Each of the 9 crystals of space group I4/mcm that contain aluminium in the table has its band gap and lattice parameter a from a calculation with PBE, run in the unnamed code.

```
crystal  band gap (eV)  a (Å)
AlInO3             0.8   5.34
AlGaO3             0.6   5.37
Al2Pt              0.0   6.08
Al2Cu              0.0   6.08
AlBiO3             1.6   5.35
ScAlO3             2.8   5.17
YAlO3              3.7   5.25
Zr2Al              0.0   6.85
LaAlO3             3.6   5.39
```

As a rule, though not without exceptions, a larger lattice parameter a goes with a smaller band gap in this table. Compare LaAlO3 with AlInO3: a larger lattice parameter a for LaAlO3 (5.39 Å against 5.34 Å) comes with a larger band gap (3.6 eV against 0.8 eV). The lattice parameter a ranges from 5.17 Å for ScAlO3 to 6.85 Å for Zr2Al.

PBE usually underestimates band gaps compared with measurement.